**Table of films that contain strontium with ionisation energy, electron affinity and band gap**

The table below lists the ionisation energy, electron affinity and band gap of 8 films that contain strontium, all calculated with SCAN in VASP. The crystal structures were relaxed beforehand with r2SCAN, not with the method used for these values.

| crystal | crystal structure | film | ionisation energy (eV) | electron affinity (eV) | band gap (eV) |
|---|---|---|---|---|---|
| SrAlSnH(11-20) | P3m1 | 8.9 Å | 4.000 | 3.5 | 0.5 |
| Sr3As4(010) | Fdd2 | 4.4 Å | 3.509 | 2.2 | 1.3 |
| SrTe(001) | rock salt | 13.4 Å | 4.734 | 2.5 | 2.3 |
| SrCaOsH6(110) | F-43m | 10.4 Å | 4.088 | 1.8 | 2.3 |
| Sr2TiSnO6(100) | I4/m | 11.2 Å | 6.548 | 3.5 | 3.1 |
| SrS(110) | rock salt | 4.2 Å | 4.796 | 1.6 | 3.2 |
| Sr2TaGaO6(100) | I4/m | 11.1 Å | 6.115 | 2.4 | 3.7 |
| SrCl2(110) | fluorite | 22.0 Å | 6.471 | 1.1 | 5.3 |

In this set, Sr2TiSnO6(100) has the highest ionisation energy, 6.548 eV, and Sr3As4(010) the lowest, 3.509 eV. Looking down the columns, crystals with a higher ionisation energy usually also show a larger band gap. Compare Sr2TiSnO6(100) with Sr2TaGaO6(100). Although Sr2TiSnO6(100) has the higher ionisation energy, 6.548 eV against 6.115 eV, its band gap of 3.1 eV is smaller than that of Sr2TaGaO6(100), 3.7 eV. The ionisation energy hardly separates Sr2TiSnO6(100) (6.548 eV) from SrCl2(110) (6.471 eV), but the band gap does: 3.1 eV for the first and 5.3 eV for the second.